Below: minimum direct gaps for 9 crystals that contain selenium, as calculated with HSE06@PBE in GPAW 26.7.0. Structures used here came from an earlier relaxation with r2SCAN+D3(BJ). Mean atomic mass was not a result of the runs. It was worked out from each formula.

| crystal | minimum direct gap (eV) | mean atomic mass (u) |
|---|---|---|
| W2Se3S (P3m1) | 1.761 | 106.1 |
| AgBiP2Se6 (R-3) | 2.008 | 85.3 |
| Ga3In3Te2Se4 (Cm) | 1.114 | 93.7 |
| HSe (P4_12_12) | 3.605 | 40.0 |
| ZrSnSe2S2 (P3m1) | 2.123 | 72.0 |
| PtSnSe2S2 (P3m1) | 1.864 | 89.3 |
| InSe (P6_3/mmc) | 1.069 | 96.9 |
| Al4Se3S (P3m1) | 3.047 | 47.1 |
| Al4Se3S (Cm) | 2.235 | 47.1 |

Crystals with a larger minimum direct gap mostly had a lower mean atomic mass. One case ran the other way: W2Se3S, with the larger minimum direct gap (1.761 eV against 1.114 eV for Ga3In3Te2Se4), had a mean atomic mass of 106.1 u, higher than the 93.7 u of Ga3In3Te2Se4.